### Values of ionisation energy and band gap in films that contain magnesium

This table covers 13 films that contain magnesium. Their ionisation energy and band gap were obtained from calculations with PBEsol in Quantum ESPRESSO.

| crystal | crystal structure | film | ionisation energy (eV) | band gap (eV) |
|---|---|---|---|---|
| Mg2Sn(110) | antifluorite | 4.8 Å | 3.8 | 0.546 |
| Na2Mg2SbAs(110) | Pmma | 6.7 Å | 4.3 | 0.640 |
| MgPbSeS(11-20) | R3m | 6.0 Å | 4.5 | 0.886 |
| Mg5Zn3Cu2O10(11-20) | – | 8 Å, Cu at the surface | 4.7 | 0.187 |
| Mg3ZnSe4(11-20) | R-3m | 7.6 Å | 5.2 | 1.259 |
| MgGeSe3(11-20) | R3c | 9.9 Å | 5.2 | 0.930 |
| MgHg2Te2S(100) | Imm2 | 8.9 Å | 5.3 | 0.585 |
| MgZn2CdTe4(010) | Cm | 8.8 Å | 5.4 | 1.847 |
| MgCdTe2(11-20) | P3m1 | 4.6 Å | 5.8 | 2.595 |
| Mg2Cd2HgS5(11-20) | R3m | 6.1 Å | 5.9 | 1.864 |
| MgZn3Se2S2(11-20) | P3m1 | 7.8 Å | 6.0 | 2.403 |
| MgHgO2(11-20) | P3m1 | 6.7 Å | 6.3 | 1.596 |
| MgF2(110) | – | 10 Å, F at the surface | 8.8 | 5.886 |

On the whole, the band gap increases with the ionisation energy, though the trend admits exceptions. Take MgHgO2(11-20) and MgCdTe2(11-20). The ionisation energy of MgHgO2(11-20) is higher, 6.3 eV against 5.8 eV, but its band gap, 1.596 eV, is smaller than that of MgCdTe2(11-20), 2.595 eV. The ionisation energy is highest for MgF2(110), with 8.8 eV, and lowest for Mg2Sn(110), with 3.8 eV.